For 10 crystals that contain indium, we calculated the volume per atom and density with PBE, using Quantum ESPRESSO, and collect the results here. Mean atomic mass is set by the formula alone and is not a calculated quantity.

```
crystal      structure  mean atomic mass (u)  volume per atom (Å³)  density (g/cm³)
In2BiSb            R3m                 140.1                 38.36              6.1
In2CdSe4        spinel                  94.0                 27.59              5.7
AlIn3            P-6m2                  92.9                 24.83              6.2
InCu           WC type                  89.2                 18.17              8.2
GaIn3As3N           Pm                  81.6                 24.23              5.6
AlGa2In3As6       P31m                  80.0                 26.59              5.0
GaIn3N4             Pm                  58.8                 14.86              6.6
InCuO2           I-42d                  52.6                 14.34              6.1
Cr4InCuS8        F-43m                  45.9                 18.53              4.1
Sc2AlInN4        I-4m2                  36.0                 11.25              5.3
```

As the mean atomic mass rises, the volume per atom mostly rises too, though not in every case. Despite a mean atomic mass of 89.2 u, higher than the 80.0 u of AlGa2In3As6, InCu has a volume per atom of 18.17 Å³, which is smaller than the 26.59 Å³ of AlGa2In3As6.

As with all such calculations, it remains open whether all of these crystals can be made. Several exist only on paper.